Zinc-doped crystals that contain boron: substitution energy, change in volume per atom and distance to the site's neighbours

Below are the substitution energy, change in volume per atom and distance to the site's neighbours of 11 zinc-doped crystals that contain boron, as calculated using PBEsol in VASP.

| crystal | crystal structure | defect | substitution energy (eV) | change in volume (%) | mean distance to neighbours (Å) |
|---|---|---|---|---|---|
| Al3GaB2N6 | Cm | Zn-doped, cell of 36 atoms | 4.2 | 0.482 | 1.965 |
| KNa2BN2 | I4/mmm | Zn-doped, cell of 30 atoms | 1.5 | 0.329 | 2.086 |
| BP | zinc blende | Zn-doped, cell of 54 atoms | 2.9 | 2.106 | 2.172 |
| GaBP2 | P3m1 | Zn-doped, cell of 36 atoms | 0.2 | -0.876 | 2.252 |
| Al3BAs2P2 | P3m1 | Zn-doped, cell of 32 atoms | -0.9 | 2.420 | 2.296 |
| AlB2 | P6/mmm | Zn-doped, cell of 54 atoms | 0.9 | 0.093 | 2.398 |
| GaB3SbAs3 | Pmm2 | Zn-doped, cell of 32 atoms | -0.4 | 2.348 | 2.430 |
| BSb | zinc blende | Zn-doped, cell of 54 atoms | 0.7 | 1.665 | 2.442 |
| Al3BAs4 | Amm2 | Zn-doped, cell of 32 atoms | -1.4 | 2.189 | 2.494 |
| Mg2WB6 | P6/mmm | Zn-doped, cell of 36 atoms | 1.3 | -0.178 | 2.508 |
| AlBSb2 | R3m | Zn-doped, cell of 28 atoms | -1.8 | 1.823 | 2.618 |

The substitution energy ranges from -1.8 eV for Zn-doped AlBSb2 to 4.2 eV for Zn-doped Al3GaB2N6. On the whole, crystals with a higher substitution energy have a smaller distance to the site's neighbours. Compare Zn-doped Mg2WB6 with Zn-doped Al3BAs2P2: substitution energy 1.3 eV against -0.9 eV, distance to the site's neighbours 2.508 Å against 2.296 Å. Here the higher substitution energy comes with a larger distance to the site's neighbours, contrary to the tendency. The 3 crystals that contain arsenic have a mean substitution energy of -0.9 eV, against 1.2 eV for the remainder.

Only neutral defects are considered. Their energies assume exchange of atoms with the pure elements.